Table of volume per atom and density of states near the Fermi level for crystals that contain platinum

PBE calculations in ABINIT give the volume per atom and density of states near the Fermi level of the 12 crystals that contain platinum listed here. Mean atomic masses are taken from the formulas, not from the calculations.

| crystal | structure | mean atomic mass (u) | volume per atom (Å³) | DOS within 0.2 eV of the Fermi level (states/eV per atom) |
|---|---|---|---|---|
| Cu2Pt | cubic Laves | 107.39 | 13.1 | 0.35 |
| Al4CuPt3 | R3 | 94.59 | 14.6 | 0.24 |
| VPt2 | Immm | 147.03 | 14.8 | 0.72 |
| PtIrWMo | Pmm2 | 166.77 | 15.2 | 0.52 |
| PtSi | Pnma | 111.58 | 15.4 | 0.24 |
| NbPtIrW | Pmm2 | 166.01 | 15.8 | 0.70 |
| Pt2Si | P-62m | 139.41 | 14.9 | 0.21 |
| PdPt | R-3m | 150.75 | 15.5 | 1.94 |
| Al4NiPt3 | R3 | 93.98 | 14.3 | 0.20 |
| AlPt | CsCl type | 111.03 | 14.7 | 0.34 |
| PtPb | NiAs type | 201.14 | 23.2 | 0.53 |
| Ga3Pt2 | P-3m1 | 119.87 | 17.0 | 0.23 |

In most cases, the crystals with the higher mean atomic mass also have the higher density of states near the Fermi level. One exception is Pt2Si. Its mean atomic mass is higher than that of Cu2Pt, 139.41 u against 107.39 u, but its density of states near the Fermi level is lower, 0.21 states/eV per atom against 0.35 states/eV per atom. PtIrWMo and VPt2 also run against the tendency, since the mean atomic mass is higher for PtIrWMo (166.77 u against 147.03 u) but the density of states near the Fermi level of PtIrWMo (0.52 states/eV per atom) is lower than that of VPt2 (0.72 states/eV per atom). Calculated with PBE, volumes are usually a little larger than measured and densities a little smaller.